### Computed degree of spin polarisation near the Fermi level, magnetocrystalline anisotropy energy and Fermi velocity for crystals that contain manganese

Below are 7 crystals that contain manganese with their degree of spin polarisation near the Fermi level, magnetocrystalline anisotropy energy and Fermi velocity. The values come from calculations with PBEsol, run in the unnamed plane-wave code.

```
crystal   structure  degree of spin polarisation (%)  magnetic anisotropy, positive for an easy axis (meV/atom)  mean Fermi velocity (×10⁵ m/s)
MnInPd2     Heusler                             21.9                                                     0.0000                            7.08
MnCoRhGe      F-43m                             88.5                                                     0.0000                            5.89
MnInNiRh       Pmmm                              6.2                                                    -0.0891                            4.42
MnAlNiRh       Pmmm                             11.1                                                    -0.0907                            4.61
MnGaNiRh       Pmmm                              4.3                                                    -0.1209                            4.29
MnAlNiAu       Pmmm                             68.9                                                    -0.1310                            2.25
MnAlNiIr       Pmmm                             11.8                                                    -0.8970                            4.16
```

The series MnAlNiRh -0.0907 meV/atom, MnGaNiRh -0.1209 meV/atom, MnInNiRh -0.0891 meV/atom changes one element down a group. The magnetocrystalline anisotropy energy neither rises nor falls all the way. Most pairs of crystals follow one pattern. The one with the higher Fermi velocity also has the higher magnetocrystalline anisotropy energy. An exception is MnAlNiRh. It has a higher Fermi velocity than MnInNiRh (4.61 ×10⁵ m/s and 4.42 ×10⁵ m/s), yet a lower magnetocrystalline anisotropy energy (-0.0907 meV/atom and -0.0891 meV/atom). Of these crystals, 3 contain aluminium. Their mean magnetocrystalline anisotropy energy is -0.3729 meV/atom, against -0.0525 meV/atom for the others.

Not all of these crystals may be possible to make. The calculations do not show this. Some are known only on paper.